**Calculated density and effective electron mass for crystals of space group I4mm**

For 13 crystals of space group I4mm, the table gives the density and effective electron mass calculated with PBE in the unnamed plane-wave code. It remains open from these calculations whether each crystal can be made. Several of them exist only on paper.

```
crystal,density (g/cm³),electron mass (mₑ)
Rb2SnBr5Cl,3.69,0.413
Ca4BiPO,3.99,0.261
Ca4BiAsO,4.32,0.252
Cs2HgPdICl5,4.21,0.835
Rb2SnBrCl5,3.09,0.538
HfWO5,5.35,0.462
Na4MgTe2BrCl,3.25,0.316
Li3AgBrCl3,3.20,0.396
ZrSnPb2O6,8.22,0.335
Ca4BiSbO,4.53,0.225
NbAlPb2O6,8.45,0.608
BaSrTi2O6,5.40,0.639
Ba3CaCl4F4,4.06,0.631
```

With 0.835 mₑ, Cs2HgPdICl5 has the largest effective electron mass listed, while Ca4BiSbO has the smallest at 0.225 mₑ. Effective electron mass shows no clear dependence on density here.